**Results for crystals of space group R3m that contain phosphorus: elastic constant C33, mean nearest-neighbour distance and estimated Vickers hardness**

For 14 crystals of space group R3m that contain phosphorus, the elastic constant C33, mean nearest-neighbour distance and estimated Vickers hardness were calculated with PBEsol, using VASP 6.6.1, and are collected in the table.

```
crystal      C33 (GPa)  mean nearest-neighbour distance (Å)  estimated Vickers hardness (GPa)
AlGa3P4         173.42                                2.356                                 8
Ga2AsP          159.14                                2.379                                 7
AlGa3InP5       163.72                                2.370                                 7
Al5As2P3        155.99                                2.386                                 7
Al3InP4         155.90                                2.383                                 6
Ga3In2As2P3     143.51                                2.422                                 6
Al2SbP          131.82                                2.450                                 5
In4AsP3         119.04                                2.555                                 5
In5As2P3        113.54                                2.564                                 4
AlIn3Sb2P2      105.75                                2.610                                 4
GaIn4Sb2P3      107.32                                2.576                                 4
In4SbP3         108.86                                2.575                                 4
In7Sb2As4P       96.17                                2.643                                 4
In4Sb2AsP        92.00                                2.671                                 3
```

Crystals with a higher elastic constant C33 mostly have a smaller mean nearest-neighbour distance. An exception is seen for Al5As2P3 and Al3InP4: Al5As2P3 has the higher elastic constant C33 of the two (155.99 GPa against 155.90 GPa), yet its mean nearest-neighbour distance is larger (2.386 Å against 2.383 Å). At the top of the range in elastic constant C33 stands AlGa3P4 with 173.42 GPa. At the bottom stands In4Sb2AsP with 92.00 GPa.